# Summary of calculated net spin moment per atom, density of states near the Fermi level and degree of spin polarisation near the Fermi level in crystals of two elements

Here we summarize LDA calculations in CP2K of the net spin moment per atom, density of states near the Fermi level and degree of spin polarisation near the Fermi level for 7 crystals of two elements. The structures used here come from an earlier relaxation with r2SCAN.

```
crystal  structure  net moment per atom (μB)  DOS within 0.2 eV of the Fermi level (states/eV per atom)  degree of spin polarisation (%)
V3Ge      P6_3/mmc                       0.0                                                        1.5                             3.35
V3Si      P6_3/mmc                       0.1                                                        1.5                             4.01
CoNi2    CdI2 type                       1.0                                                        1.2                            74.21
LaNi5       P6/mmm                       0.2                                                        1.1                            31.48
AlCo          Pnma                       0.1                                                        1.0                            21.59
Al3Fe4      I4/mmm                       1.2                                                        0.5                            10.24
VO2       P4_2/mnm                       0.3                                                        0.5                            83.35
```

The density of states near the Fermi level and the net spin moment per atom tend to move in opposite directions, so a higher density of states near the Fermi level usually comes with a smaller net spin moment per atom. Compare CoNi2 and AlCo. The density of states near the Fermi level is higher for CoNi2 (1.2 states/eV per atom against 1.0 states/eV per atom), but the net spin moment per atom of CoNi2 is larger (1.0 μB against 0.1 μB), contrary to the trend.